## Mean nearest-neighbour distance, Poisson's ratio and longitudinal speed of sound for a set of elemental crystals

Table entries give the mean nearest-neighbour distance, Poisson's ratio and longitudinal speed of sound for 9 elemental crystals. These values come from PBE+D3 calculations carried out in CP2K.

| crystal | mean nearest-neighbour distance (Å) | Poisson's ratio | longitudinal speed of sound (km/s) |
|---|---|---|---|
| Sn (I4/mmm) | 3.35 | 0.4189 | 2.9 |
| In (I4/mmm) | 3.33 | 0.4360 | 2.5 |
| Te (P3_121) | 2.95 | 0.2256 | 3.0 |
| Te (P3_221) | 2.94 | 0.2213 | 3.2 |
| Au (fcc) | 2.90 | 0.4415 | 3.1 |
| Al (fcc) | 2.83 | 0.3102 | 6.9 |
| As (Pm-3m) | 2.72 | 0.2793 | 4.7 |
| Cu (fcc) | 2.53 | 0.3281 | 5.2 |
| Ge (diamond) | 2.49 | 0.1927 | 4.8 |

Crystals with a larger mean nearest-neighbour distance tend to have a lower longitudinal speed of sound. Al and Ge run against this tendency. Al has the larger mean nearest-neighbour distance (2.83 Å against 2.49 Å), yet its longitudinal speed of sound is higher (6.9 km/s against 4.8 km/s). The mean nearest-neighbour distance ranges from 2.49 Å for Ge to 3.35 Å for Sn.